Computed work function, mean nearest-neighbour distance and surface energy for a set of films that contain tungsten

For 9 films that contain tungsten, the work function, mean nearest-neighbour distance and surface energy given below were obtained from LDA calculations performed with SIESTA 5.4.2.

```
crystal       crystal structure    film  work function (eV)  mean nearest-neighbour distance (Å)  surface energy (J/m²)
TiWO4(100)              P-42_1m   9.6 Å                 5.2                                1.880                    1.4
TaW2(001)                  Fmmm  20.2 Å                 4.7                                2.701                    3.8
WO2(100)                 rutile   9.9 Å                 6.0                                1.923                    2.3
W2Mo(001)                  Fmmm   6.7 Å                 4.9                                2.652                    3.9
WMo2(001)                  Fmmm  13.3 Å                 4.5                                2.659                    3.4
WN(10-10)              wurtzite   5.1 Å                 5.2                                1.907                    1.7
WP(100)                    Pnma  14.2 Å                 5.0                                2.436                    2.8
Nb2WMo2(001)               C2/m   8.2 Å                 3.8                                2.608                    3.6
IrWO4(010)                 Cmmm  13.4 Å                 4.9                                1.941                    1.4
```

The mean nearest-neighbour distance tends to be larger where the surface energy is higher, although the trend is not strict. One departure from the trend involves WN(10-10) and IrWO4(010): WN(10-10) has the higher surface energy of the two (1.7 J/m² versus 1.4 J/m²) but the smaller mean nearest-neighbour distance (1.907 Å versus 1.941 Å). The mean nearest-neighbour distance is largest for TaW2(001) (2.701 Å) and smallest for TiWO4(100) (1.880 Å).